**Computed maximum shift of a host atom, outward shift of the neighbours and gap between filled and empty levels in point defects in crystals that contain indium**

The values in this table were calculated, not taken from elsewhere: maximum shift of a host atom, outward shift of the neighbours and gap between filled and empty levels for 11 point defects in crystals that contain indium, from r2SCAN runs in VASP.

```
crystal	crystal structure	defect	max. shift of a host atom (Å)	mean outward shift of neighbours (Å)	gap between filled and empty levels (eV)
AlIn5As6	P3m1	As vacancy (site 3 of 6), cell of 35 atoms	0.82	-0.114	0.000
Ga4InAs5	R3m	As vacancy (site 2 of 5), cell of 29 atoms	0.41	-0.220	0.000
AlGaIn2Sb4	P-4m2	Al vacancy, cell of 31 atoms	0.25	-0.234	0.000
In2AsP	P-4m2	P vacancy, cell of 31 atoms	0.25	-0.224	0.000
In4AsPN2	I-42m	As vacancy, cell of 31 atoms	0.24	-0.217	0.000
AlIn2N3	P3m1	In vacancy (site 2 of 2), cell of 23 atoms	0.18	0.130	0.650
Ga5In3N8	P3m1	In-on-Ga antisite (site 5 of 5), cell of 48 atoms	0.17	0.159	0.511
Al3Ga2In2Sb7	R3m	Ga-on-In antisite (site 1 of 2), cell of 42 atoms	0.16	-0.132	0.406
AlGaInSb3	Cm	Ga-on-In antisite (site 1 of 2), cell of 24 atoms	0.13	-0.118	0.456
AlGa3In4N8	P3m1	Al-on-Ga antisite (site 3 of 3), cell of 48 atoms	0.06	-0.057	0.547
Al2GaIn3N6	Cm	Ga-on-Al antisite (site 2 of 2), cell of 24 atoms	0.05	0.050	1.209
```

The maximum shift of a host atom and the gap between filled and empty levels tended to move in opposite directions: where the maximum shift of a host atom was larger, the gap between filled and empty levels was mostly smaller. The In vacancy in AlIn2N3 and the Ga-on-In antisite in AlGaInSb3 did not fit this. The maximum shift of a host atom of the In vacancy in AlIn2N3 was larger (0.18 Å against 0.13 Å), but its gap between filled and empty levels was larger, 0.650 eV against 0.456 eV. I split the table into the 4 crystals that contain arsenic and the remainder. The mean gap between filled and empty levels was 0.000 eV for the first group and 0.540 eV for the second.